### Volume per atom and density of crystals of space group I4mm that contain gallium

r2SCAN calculations in VASP 6.6.1 supplied the volume per atom and density of the 14 crystals of space group I4mm that contain gallium in the following table.

```
crystal     volume per atom (Å³)  density (g/cm³)
AlGaInSb3                  27.20             5.87
Ce2GaSb4As                 24.74             7.65
AlGaInAs3                  21.61             5.59
GaIn6As2P5                 21.18             5.96
LaGa3Rh                    19.76             7.58
AlGaInP3                   19.29             4.37
LaGa3Cu                    19.06             7.17
V2MnGaCo4                  11.80             8.13
MnCrGa                     11.78             8.30
Sc4GaIn2N7                 11.60             5.90
Sc3GaInN5                  11.41             5.67
ScGaInN3                   11.34             6.63
AlGaInN3                   10.90             6.44
Sc3AlGaN5                  10.57             4.74
```

The largest volume per atom belongs to AlGaInSb3 (27.20 Å³) and the smallest to Sc3AlGaN5 (10.57 Å³). Ordering the crystals by volume per atom does not bring the density into any recognisable order. Density is the ratio of the mean atomic mass to the volume per atom. In units of u and Å³, this ratio times 1.6605 gives the density in g/cm³. Dividing the table by whether the crystals contain nitrogen gives a mean volume per atom of 11.16 Å³ for the 5 that do and 19.60 Å³ for those that do not. AlGaInP3 and LaGa3Cu have almost the same volume per atom (19.29 Å³ and 19.06 Å³) but a clearly different density (4.37 g/cm³ and 7.17 g/cm³).